Computed Debye temperature and volume per atom of crystals that contain potassium

In the following table you will find 18 crystals that contain potassium together with their Debye temperature and volume per atom. All of these numbers were calculated with r2SCAN in VASP.

| crystal | structure | elastic Debye temperature (K) | volume per atom (Å³) |
|---|---|---|---|
| K4ICl3 | Pm-3m | 199.0 | 35.14 |
| KCoF3 | cubic perovskite | 335.8 | 13.13 |
| K2NiCl4 | P4/mmm | 222.8 | 28.36 |
| CsKMgSe2 | P-4m2 | 163.2 | 34.23 |
| KMgF3 | cubic perovskite | 578.4 | 12.52 |
| KClO3 | R3m | 291.6 | 15.91 |
| KSn2AsBr2 | P-6m2 | 175.1 | 31.18 |
| K4SeS | P4/mmm | 212.3 | 35.80 |
| KMnF3 | cubic perovskite | 410.8 | 14.65 |
| K2ICl | P4/mmm | 170.8 | 38.71 |
| KBr | rock salt | 178.9 | 36.07 |
| KCdBi | P4/nmm | 142.4 | 33.96 |
| KCl | rock salt | 241.2 | 31.10 |
| K5SrCaP3 | I-4m2 | 269.6 | 32.44 |
| K2TaNbO6 | P4/mmm | 667.2 | 12.92 |
| K5Ca2P3 | I4/mmm | 300.5 | 31.18 |
| KCaF3 | cubic perovskite | 420.8 | 17.28 |
| K3TeF | Pm-3m | 245.5 | 29.04 |

A larger volume per atom usually goes with a lower Debye temperature here. The tendency does not hold for KBr and KCdBi. The volume per atom of KBr is 36.07 Å³ and that of KCdBi is 33.96 Å³, but the Debye temperature of KBr, 178.9 K, is higher than the 142.4 K of KCdBi. The volume per atom of KCoF3 (13.13 Å³) is close to that of K2TaNbO6 (12.92 Å³). Their Debye temperatures, however, differ clearly, at 335.8 K and 667.2 K.

These calculations cannot tell us whether every one of these crystals can actually be made. Some are known only on paper.